Using VASP 6.6.1 at the PBEsol level, the Fermi velocity, formation energy and density were worked out for 6 crystals that contain nickel, as the table shows. The mean atomic mass in the table was not a result of the calculations. It followed directly from the chemical formula.

| crystal | mean atomic mass (u) | mean Fermi velocity (×10⁵ m/s) | formation energy (eV/atom) | density (g/cm³) |
|---|---|---|---|---|
| MgNi2Sb (Heusler) | 65.9 | 6.3 | −0.268 | 7.720 |
| Ni2GeP (P-6m2) | 55.2 | 5.4 | −0.419 | 7.161 |
| LiNiRhBi (F-43m) | 94.4 | 3.8 | −0.111 | 10.557 |
| NbAlCoNi (Pmmm) | 59.4 | 3.4 | −0.326 | 7.674 |
| NiAgRu2 (P4/mmm) | 92.2 | 3.2 | 0.507 | 11.416 |
| NiCuRhRu (F-43m) | 81.6 | 1.8 | 0.312 | 10.879 |

The density ranged from 7.161 g/cm³ for Ni2GeP to 11.416 g/cm³ for NiAgRu2. Sorting the crystals by formation energy gave exactly the same order as sorting them by density, without exception.